We ran PBEsol calculations in VASP for 13 crystals that contain copper, and the table gives their formation energy and density.

```
crystal	formation energy (eV/atom)	density (g/cm³)
Cu9Pt2Rh (P4/mmm)	-0.0663	12.038
In6Ni2CuAg3Au3 (R3)	-0.0667	10.533
Cu2AuPdSn4 (P2/m)	-0.2207	9.517
NbCu2 (cubic Laves)	0.1079	9.139
Ga4NiCu4Pd (P4mm)	-0.1608	8.937
InCu3 (P-3m1)	0.2362	8.816
CdCu2GeTe4 (I-42m)	-0.1354	6.096
Al2NiCu (P2/m)	-0.2710	5.776
Zn4CuO5 (R3m)	-1.2611	5.748
Ba2CuO2F (R-3m)	-2.4305	5.120
Cs6CuAuO2 (P-6m2)	-0.5961	4.942
Cu5PS4Cl2 (Amm2)	-0.3375	4.571
Mg5CuO6 (Cmmm)	-2.4383	4.186
```

The highest formation energy in the table belongs to InCu3, at 0.2362 eV/atom. At the other end is Mg5CuO6, with -2.4383 eV/atom. Crystals with a higher density mostly have a higher formation energy as well. An exception appears with In6Ni2CuAg3Au3 (density 10.533 g/cm³, formation energy -0.0667 eV/atom) and InCu3 (density 8.816 g/cm³, formation energy 0.2362 eV/atom): the crystal with the higher density, In6Ni2CuAg3Au3, has the lower formation energy. For the 4 crystals that contain oxygen, the mean formation energy is -1.6815 eV/atom. For all other crystals it is -0.1016 eV/atom.